Here are 11 films that contain copper with their work function and density of states near the Fermi level. Every value comes from a PBE calculation in SIESTA. The crystal structures were relaxed beforehand with LDA, a different method from the one used here.

```
crystal             crystal structure                     film  work function (eV)  DOS within 0.2 eV of the Fermi level (states/eV per atom)
CuSn(10-10)                 NiAs type                   14.1 Å                 4.2                                                      0.413
Ni2CuPt2Ir(001)                     –  12 Å, Ir at the surface                 5.4                                                      1.399
NiCu3(11-20)                     R-3m                    7.4 Å                 4.2                                                      0.653
Co4Cu(001)                       Immm                    6.1 Å                 4.0                                                      0.943
TiNiCu(110)                      I4mm                    6.5 Å                 4.2                                                      0.701
CuSe2(001)                       Pa-3                   12.0 Å                 5.0                                                      0.556
Al5Ni2Cu2Pt(11-20)               P3m1                    6.0 Å                 4.4                                                      0.451
InNiCu(11-20)                    P3m1                    8.4 Å                 4.3                                                      0.534
Al4CuRu(11-20)                   R-3m                    4.0 Å                 4.1                                                      0.685
CuPt(10-11)                      R-3m                    4.6 Å                 5.5                                                      0.763
Ti3AlCu2(010)                    Pmmn                   16.7 Å                 3.3                                                      0.782
```

There is no clear pattern between density of states near the Fermi level and work function across these crystals. The density of states near the Fermi level spans from CuSn(10-10), at 0.413 states/eV per atom, to Ni2CuPt2Ir(001), at 1.399 states/eV per atom.